Calculated values of distance to the site's neighbours, change in volume per atom and gap between filled and empty levels for 8 iron-doped crystals are collected in the table. All calculations used PBE and were run in VASP.

| crystal | crystal structure | defect | mean distance to neighbours (Å) | change in volume (%) | gap between filled and empty levels (eV) |
|---|---|---|---|---|---|
| Al3InN4 | P-43m | Fe-doped, cell of 32 atoms | 1.98 | −1.96 | 1.2 |
| RuSi | P2_13 | Fe-doped, cell of 32 atoms | 2.67 | −0.97 | 0.2 |
| BaTiO3 | Amm2 | Fe-doped, +0.5% biaxial strain in the (001) plane, cell of 30 atoms | 1.91 | −0.62 | 0.7 |
| Mg2SiGeO6 | R3 | Fe-doped, cell of 40 atoms | 1.91 | −0.38 | 0.3 |
| VCoSi | half-Heusler | Fe-doped, cell of 48 atoms | 2.34 | 0.11 | 0.0 |
| GaInN2 | P3m1 | Fe-doped, cell of 36 atoms | 2.02 | 0.11 | 0.0 |
| MgZnO2 | P-4m2 | Fe-doped, cell of 32 atoms | 2.00 | 0.19 | 0.0 |
| Si3N4 | P31c | Fe-doped, cell of 28 atoms | 1.87 | 1.86 | 0.2 |

At the top of the change in volume per atom scale stands Fe-doped Si3N4 with 1.86 %, at the bottom Fe-doped Al3InN4 with −1.96 %. Ordered by gap between filled and empty levels, the crystals fall roughly into the reverse order of change in volume per atom. Fe-doped Si3N4 is an exception: its gap between filled and empty levels is larger than that of Fe-doped VCoSi (0.2 eV against 0.0 eV), yet its change in volume per atom is larger (1.86 % against 0.11 %).